The following table gives Poisson's ratio, longitudinal speed of sound and shear modulus for 8 crystals that contain magnesium. These are calculated values, obtained with UPET at the PET-OMat-S level.

| crystal | Poisson's ratio | longitudinal speed of sound (km/s) | shear modulus (GPa) |
|---|---|---|---|
| Mg3CdO4 (Cm) | 0.3408 | 6.3 | 38 |
| MgCd2CuS4 (P3m1) | 0.3730 | 4.4 | 16 |
| Mg7Cd (P-6m2) | 0.2604 | 4.8 | 20 |
| MgZnCd2S4 (I-4) | 0.3316 | 4.7 | 22 |
| MgGaInO4 (Imma) | 0.3099 | 6.4 | 61 |
| Mg2Zn2Te3S (Pmm2) | 0.3135 | 3.9 | 18 |
| Mg2Cd2Te3Se (C2) | 0.3405 | 3.4 | 13 |
| Mg2Hg4Te3S3 (P3m1) | 0.3421 | 3.1 | 14 |

At the top of the range for longitudinal speed of sound is MgGaInO4, with 6.4 km/s. At the bottom is Mg2Hg4Te3S3, with 3.1 km/s. Crystals whose longitudinal speed of sound is higher mostly show a higher shear modulus as well. This does not hold for every pair. MgCd2CuS4 has the higher longitudinal speed of sound (4.4 km/s against 3.9 km/s for Mg2Zn2Te3S), yet its shear modulus is lower: 16 GPa against 18 GPa. Mg3CdO4 and MgGaInO4 are almost level on longitudinal speed of sound, at 6.3 km/s and 6.4 km/s, yet the shear modulus is 38 GPa for the one and 61 GPa for the other. Splitting the table, the 3 crystals that contain tellurium give a mean longitudinal speed of sound of 3.5 km/s and the others 5.3 km/s.